Data: distance to the site's neighbours and change in volume per atom of 8 boron-doped crystals, each value calculated in the chgnet package with CHGNet 0.3.0.

```
crystal,crystal structure,defect,mean distance to neighbours (Å),change in volume (%)
Hf3TiSi2C6,P31m,"B-doped, cell of 36 atoms",2.068,1.8
ZrHf3CN3,R3m,"B-doped, cell of 32 atoms",2.326,0.7
SiC,P6_3mc,"B-doped, cell of 48 atoms",1.944,0.7
Si3SnC4,R3m,"B-doped, −0.5% biaxial strain in the (111) plane, cell of 32 atoms",2.018,0.3
WSiC2,R3m,"B-doped, cell of 28 atoms",1.870,-0.5
Si,Cmcm,"B-doped, cell of 36 atoms",2.111,-2.4
Mn2P,P-62m,"B-doped, cell of 27 atoms",2.205,-2.6
Si3Ge,P2/m,"B-doped, cell of 32 atoms",2.107,-2.6
```

Averaged over the 5 crystals that contain carbon, the change in volume per atom is 0.6 %. Averaged over the others, it is -2.5 %. Between the change in volume per atom and the distance to the site's neighbours there is no clear relation in this data.